Values of electron mean free path at 300 K, mean nearest-neighbour distance, phonon-limited resistivity at 300 K and density of states near the Fermi level for 13 crystals of two elements are given below. They were computed with the unnamed code using r2SCAN.

```
crystal               electron mean free path at 300 K (nm)  mean nearest-neighbour distance (Å)  resistivity from phonons at 300 K (μΩ cm)  DOS within 0.2 eV of the Fermi level (states/eV per atom)
AlRh (CsCl type)                                       59.8                               2.5787                                          4                                                      0.237
NiCu7 (Fm-3m)                                          39.4                               2.5168                                          3                                                      0.315
Cu3Pd (Cu3Au type)                                     32.7                               2.5966                                          3                                                      0.359
ScAu2 (I4/mmm)                                         16.8                               2.8671                                         10                                                      0.340
NbW (Cmmm)                                             14.1                               2.7861                                          5                                                      0.644
Cu2Sn (P4/nmm)                                         13.8                               2.5727                                          6                                                      0.308
In2Ag (antifluorite)                                   12.5                               2.8643                                          8                                                      0.348
SrGa4 (I4/mmm)                                         12.4                               2.7319                                         19                                                      0.185
GaNi (CsCl type)                                        9.2                               2.4923                                         10                                                      0.410
Nb3In (P4/mmm)                                          5.8                               2.8729                                         29                                                      0.602
V3Mo (Cmcm)                                             2.8                               2.5603                                         26                                                      1.293
Zr3N (R-3c)                                             2.6                               2.2654                                         67                                                      0.758
TaV (CsCl type)                                         2.1                               2.7324                                         21                                                      1.624
```

Crystals with a longer electron mean free path at 300 K tend to have a lower density of states near the Fermi level. One exception: electron mean free path at 300 K is 32.7 nm for Cu3Pd and 12.4 nm for SrGa4, while density of states near the Fermi level is 0.359 states/eV per atom for Cu3Pd and 0.185 states/eV per atom for SrGa4, so the density of states near the Fermi level of Cu3Pd is higher despite its longer electron mean free path at 300 K. Among the crystals listed, density of states near the Fermi level is highest for TaV and lowest for SrGa4, with 1.624 states/eV per atom and 0.185 states/eV per atom respectively.